## Table: bulk modulus and elastic constant C33 for crystals that contain sodium

I calculated the bulk modulus and elastic constant C33 of 10 crystals that contain sodium with PET-OMat-S in UPET. The results are in the table.

| crystal | bulk modulus (GPa) | C33 (GPa) |
|---|---|---|
| NaGa2CuTe4 (I-42m) | 34.2 | 49 |
| NaScInHg (P4/nmm) | 45.3 | 56 |
| NaAsSe2 (R-3m) | 39.6 | 57 |
| Ba2NaLiBi2 (P-62m) | 23.0 | 49 |
| NaAgSe (P4/nmm) | 35.3 | 60 |
| Na4PdPtC4 (P-3m1) | 48.7 | 372 |
| NaNbO3 (R-3) | 74.5 | 91 |
| Na2CoNiAs2 (P-4m2) | 42.6 | 51 |
| Na2PbPN (P4/mmm) | 39.3 | 98 |
| NaZn2AlTe4 (I-42m) | 33.6 | 43 |

Of the crystals in the table, NaNbO3 has the highest bulk modulus, 74.5 GPa, and Ba2NaLiBi2 the lowest bulk modulus, 23.0 GPa. Crystals with a higher elastic constant C33 mostly have a higher bulk modulus as well, though not without exceptions. An exception is NaAgSe: its elastic constant C33 is higher than that of Na2CoNiAs2 (60 GPa against 51 GPa), yet its bulk modulus is lower (35.3 GPa against 42.6 GPa).